The volume per atom and band gap of crystals of space group P31m as calculated

This table holds calculated volume per atom and band gap for 19 crystals of space group P31m. I ran the calculations in the unnamed code at the r2SCAN level. The mean atomic mass in the table is not a calculated result. It follows from the formula.

```
crystal        mean atomic mass (u)  volume per atom (Å³)  band gap (eV)
Hg6Te3SeS2                    144.1                31.282            0.0
In6Sb3AsP2                     99.3                30.798            0.0
Al2Ga3InSb6                    92.4                30.029            0.3
Cd3Hg3TeSe2S3                 110.1                28.337            0.2
Ca3Zn2CdSe3S3                  58.0                27.872            2.0
Li2Al3AgTe6                    80.7                26.816            0.7
Si3Ge6SnPb2                    87.8                25.772            0.0
MgCd5SeS5                      68.8                25.482            1.8
Zn3Cd3TeSe3S2                  80.2                25.468            1.4
ZnCd5SeS5                      72.2                24.877            1.6
AlGa3In2As6                    76.3                24.593            0.5
Al2Ga3InAs6                    69.0                23.668            0.9
Al3Ga2InAs6                    65.4                23.668            1.3
Al3Ga2InP6                     43.4                21.229            1.9
AlGa2Ag3S6                     56.9                18.712            1.5
Al2GaIn3N6                     46.0                13.093            1.2
GaB5P6                         25.8                12.901            1.2
Al3Ga2InN6                     34.9                11.512            2.6
AlGa5N6                        38.3                11.207            2.8
```

The volume per atom of Hg6Te3SeS2, 31.282 Å³, is the largest in the table, and that of AlGa5N6, 11.207 Å³, is the smallest. In most pairs of crystals, the one with the higher mean atomic mass also has the larger volume per atom.

One deviation concerns AlGa3In2As6 and Ca3Zn2CdSe3S3: with 76.3 u against 58.0 u, AlGa3In2As6 has the higher mean atomic mass, yet its volume per atom, 24.593 Å³, is smaller than the 27.872 Å³ of Ca3Zn2CdSe3S3. The volume per atom grows steadily as the changing element moves down its group (Al3Ga2InN6 11.512 Å³, Al3Ga2InP6 21.229 Å³, Al3Ga2InAs6 23.668 Å³). Averaged over the 3 crystals that contain nitrogen, the volume per atom is 11.937 Å³. For the rest it is 25.094 Å³. A similar mean atomic mass does not mean a similar volume per atom here: Ca3Zn2CdSe3S3 (58.0 u) and AlGa2Ag3S6 (56.9 u) have a volume per atom of 27.872 Å³ and 18.712 Å³.